### Longitudinal speed of sound, Debye temperature and density across crystals that contain niobium

The table below lists the calculated longitudinal speed of sound, Debye temperature and density of 9 crystals that contain niobium. All values were obtained with PET-OMAD-S in UPET.

```json
[
  {"crystal": "Ti2NbMoN2", "structure": "Imm2", "longitudinal speed of sound (km/s)": 6.8, "elastic Debye temperature (K)": 528.75, "density (g/cm³)": 6.967},
  {"crystal": "Ta4NbVN6", "structure": "P-6", "longitudinal speed of sound (km/s)": 6.5, "elastic Debye temperature (K)": 560.79, "density (g/cm³)": 12.066},
  {"crystal": "Ba2TiNbO6", "structure": "Fm-3m", "longitudinal speed of sound (km/s)": 6.9, "elastic Debye temperature (K)": 559.30, "density (g/cm³)": 6.490},
  {"crystal": "TiTaNb2", "structure": "Heusler", "longitudinal speed of sound (km/s)": 4.1, "elastic Debye temperature (K)": 181.31, "density (g/cm³)": 9.986},
  {"crystal": "ZrNbW", "structure": "Imma", "longitudinal speed of sound (km/s)": 4.5, "elastic Debye temperature (K)": 247.29, "density (g/cm³)": 10.809},
  {"crystal": "Li2NbVO6", "structure": "R-3", "longitudinal speed of sound (km/s)": 8.0, "elastic Debye temperature (K)": 732.16, "density (g/cm³)": 4.296},
  {"crystal": "NbMo2B6", "structure": "R-3m", "longitudinal speed of sound (km/s)": 8.2, "elastic Debye temperature (K)": 767.28, "density (g/cm³)": 7.350},
  {"crystal": "Nb2WMoAs4", "structure": "Pmm2", "longitudinal speed of sound (km/s)": 5.5, "elastic Debye temperature (K)": 403.18, "density (g/cm³)": 9.672},
  {"crystal": "TaNbSb2", "structure": "P1", "longitudinal speed of sound (km/s)": 4.7, "elastic Debye temperature (K)": 304.28, "density (g/cm³)": 10.365}
]
```

As a rule, though not without exceptions, the density falls as the longitudinal speed of sound rises. The trend fails for Ta4NbVN6 against TiTaNb2: Ta4NbVN6 leads in longitudinal speed of sound (6.5 km/s against 4.1 km/s), but its density is higher (12.066 g/cm³ against 9.986 g/cm³). The spread in density is bounded by Li2NbVO6, at 4.296 g/cm³, and Ta4NbVN6, at 12.066 g/cm³.